**Lattice parameter a and density across crystals of space group P3m1 that contain carbon**

Here are the lattice parameter a and density of 9 crystals of space group P3m1 that contain carbon, as obtained from LDA calculations with Quantum ESPRESSO. The mean atomic mass follows from the formula alone and was not computed.

| crystal | mean atomic mass (u) | a (Å) | density (g/cm³) |
|---|---|---|---|
| Si3GeC4 | 26 | 3.0911 | 4.06 |
| Ti2GeSnC2 | 52 | 3.3523 | 5.39 |
| Si3PbC4 | 42 | 3.2008 | 5.96 |
| Ta2GeSnC2 | 96 | 3.3623 | 9.74 |
| Mo3Si5C8 | 33 | 3.0656 | 4.95 |
| HfSi5C6 | 33 | 3.1184 | 4.94 |
| TiSi2C3 | 23 | 3.1256 | 3.55 |
| Si3SnC4 | 31 | 3.1737 | 4.56 |
| SnGeSiC | 58 | 3.2832 | 5.55 |

- The extremes of the lattice parameter a are Ta2GeSnC2 at 3.3623 Å and Mo3Si5C8 at 3.0656 Å.
- There is a tendency for the mean atomic mass to be higher where the lattice parameter a is larger.
- An exception to this is TiSi2C3 compared with Mo3Si5C8. Its lattice parameter a is larger (3.1256 Å against 3.0656 Å), and still its mean atomic mass (23 u) is lower than that of Mo3Si5C8 (33 u).
- Compare Ti2GeSnC2 and Ta2GeSnC2: almost equal in lattice parameter a (3.3523 Å vs. 3.3623 Å), yet the mean atomic mass differs clearly (52 u vs. 96 u).